Net spin moment per atom and formation energy for a set of crystals that contain barium

This table holds calculated net spin moment per atom and formation energy for 10 crystals that contain barium. The calculations used PBEsol and were run in GPAW. Mean atomic mass comes from the chemical formula, not from the calculations.

```
crystal	structure	mean atomic mass (u)	net moment per atom (μB)	formation energy (eV/atom)
BaZrFe2O6	R3	43.62	0.00	-2.2149
BaMnO3	P6_3mc	48.05	0.60	-2.2831
BaHfFe2O6	R32	52.35	0.61	-2.0388
Ba2Ca2Fe3HgO8	P4/mmm	53.18	0.55	-1.9136
BaFe2S4	P6_322	53.89	0.00	-0.8600
Ba2VSiS6	P-3m1	54.60	0.10	-1.3292
Ba3Mn2IrO9	R3m	57.21	0.07	-2.0963
Ba2TiMoS6	P-3m1	61.08	0.03	-1.5037
KBaFe4As4	C2/m	69.95	0.17	-0.4405
Ba3Mn2Se8	R-3m	88.74	0.31	-1.0082
```

KBaFe4As4 and BaMnO3 mark the two ends of the formation energy range. The value is -0.4405 eV/atom for KBaFe4As4 and -2.2831 eV/atom for BaMnO3. Where the mean atomic mass is higher, the formation energy is mostly higher too. Ba2TiMoS6 and BaFe2S4 go against this tendency. Ba2TiMoS6 has the higher mean atomic mass of the two (61.08 u against 53.89 u). Yet its formation energy is lower: -1.5037 eV/atom against -0.8600 eV/atom. The same happens for Ba3Mn2IrO9 and Ba2Ca2Fe3HgO8. Of the two, Ba3Mn2IrO9 has the higher mean atomic mass (57.21 u vs. 53.18 u). Its formation energy is still lower (-2.0963 eV/atom vs. -1.9136 eV/atom). Ba2Ca2Fe3HgO8 and BaFe2S4 are close in mean atomic mass (53.18 u, 53.89 u) but not in formation energy (-1.9136 eV/atom, -0.8600 eV/atom). The mean formation energy is -2.1093 eV/atom for crystals that contain oxygen, of which there are 5. For the rest it is -1.0283 eV/atom.